Each row of the table is one of 13 films that contain rhodium, and the columns give its density of states near the Fermi level, surface energy and work function. The numbers were calculated in VASP with PBE.

```
crystal          crystal structure    film  DOS within 0.2 eV of the Fermi level (states/eV per atom)  surface energy (J/m²)  work function (eV)
PtRh(101)                   P4/mmm   6.8 Å                                                       2.24                   1.78                 5.4
Pt2Rh(0001)              CdI2 type  13.6 Å                                                       2.05                   1.35                 5.6
Ni2Rh3(100)                   C2/m   7.5 Å                                                       1.83                   2.12                 4.8
AlAgRhRu(110)                F-43m   4.4 Å                                                       1.81                   1.45                 4.7
RhIr(110)                     Pmmm   6.7 Å                                                       1.56                   2.18                 5.2
Co4Ni2Rh(11-20)                R3m   3.8 Å                                                       1.47                   2.25                 4.4
RhRe(110)                   P4/mmm   9.5 Å                                                       1.26                   3.05                 4.9
RhPb2(101)                  I4/mcm   4.5 Å                                                       0.84                   0.57                 4.0
LaRh2As2(100)               P4/nmm   6.5 Å                                                       0.70                   1.00                 3.9
PtRhO4(010)                   Cmmm  12.9 Å                                                       0.65                   0.85                 6.7
AlRh(110)                CsCl type   4.2 Å                                                       0.61                   1.95                 4.8
Al2CoRh(110)                P4/mmm  10.4 Å                                                       0.47                   1.95                 4.8
Al3NiRhIr(110)                P4mm   6.3 Å                                                       0.45                   1.72                 4.8
```

The surface energy ranges from 0.57 J/m² for RhPb2(101) to 3.05 J/m² for RhRe(110). Sorting by surface energy does not put the crystals in any recognisable order of density of states near the Fermi level.